## Formation energy and mean nearest-neighbour distance of crystals that contain boron

The formation energy and mean nearest-neighbour distance given below were computed for 10 crystals that contain boron at the SevenNet-0 level, with SevenNet 0.13.0 used for all runs.

| crystal | structure | formation energy (eV/atom) | mean nearest-neighbour distance (Å) |
|---|---|---|---|
| Al2GaBP4 | P3m1 | -0.36 | 2.23 |
| Sc9InSn2B3 | P-3m1 | -0.57 | 2.52 |
| WB2 | R-3m | -0.43 | 1.94 |
| GaInBN3 | I4mm | 0.32 | 1.84 |
| Sc2Al3BN6 | Cm | -1.29 | 1.82 |
| ZrHfPt6B | P4mm | -0.91 | 2.48 |
| Al2InBSb3P | Amm2 | 0.01 | 2.35 |
| MoB | I4_1/amd | -0.60 | 2.10 |
| Mo5B6 | Cmmm | -0.56 | 2.05 |
| Ga2BAs3 | P3m1 | -0.08 | 2.28 |

- When mean nearest-neighbour distance is compared with formation energy, no clear pattern is found for these crystals.
- Although the mean nearest-neighbour distance is nearly equal for GaInBN3 (1.84 Å) and Sc2Al3BN6 (1.82 Å), their formation energy differs clearly: 0.32 eV/atom against -1.29 eV/atom.
- Of all entries, Sc9InSn2B3 has the largest mean nearest-neighbour distance, at 2.52 Å, while Sc2Al3BN6 has the smallest mean nearest-neighbour distance, at 1.82 Å.